For 6 crystals of space group P-4m2, the lattice parameter a and Debye temperature were calculated with VASP 6.6.1 at the SG4 level and are given in the table. Whether all of these crystals can actually be made is not shown by such calculations. Several exist only on paper.

```json
[
  {"crystal": "Ga3CuP2Te2", "a (Å)": 4.0063, "elastic Debye temperature (K)": 297.0},
  {"crystal": "Ga3CuP2Se2", "a (Å)": 3.8681, "elastic Debye temperature (K)": 335.8},
  {"crystal": "AlAgTe2", "a (Å)": 4.3017, "elastic Debye temperature (K)": 180.8},
  {"crystal": "Hg2SeS", "a (Å)": 4.2519, "elastic Debye temperature (K)": 149.3},
  {"crystal": "Ga3CuP2S2", "a (Å)": 3.7846, "elastic Debye temperature (K)": 387.9},
  {"crystal": "In2SbAs", "a (Å)": 4.4569, "elastic Debye temperature (K)": 207.1}
]
```

For most crystals in the table, a higher Debye temperature corresponds to a smaller lattice parameter a. The trend is broken by In2SbAs and Hg2SeS. With 207.1 K, In2SbAs has a higher Debye temperature than Hg2SeS with 149.3 K, but the lattice parameter a of In2SbAs (4.4569 Å) is larger than that of Hg2SeS (4.2519 Å).

The 3 crystals that contain gallium have a mean Debye temperature of 340.2 K. For the others, the mean is 179.1 K. With 387.9 K, Ga3CuP2S2 has the highest Debye temperature in the table, while Hg2SeS has the lowest, 149.3 K. For Ga3CuP2S2 387.9 K, Ga3CuP2Se2 335.8 K, Ga3CuP2Te2 297.0 K, where only one element changes down its group, the Debye temperature becomes smaller at every step.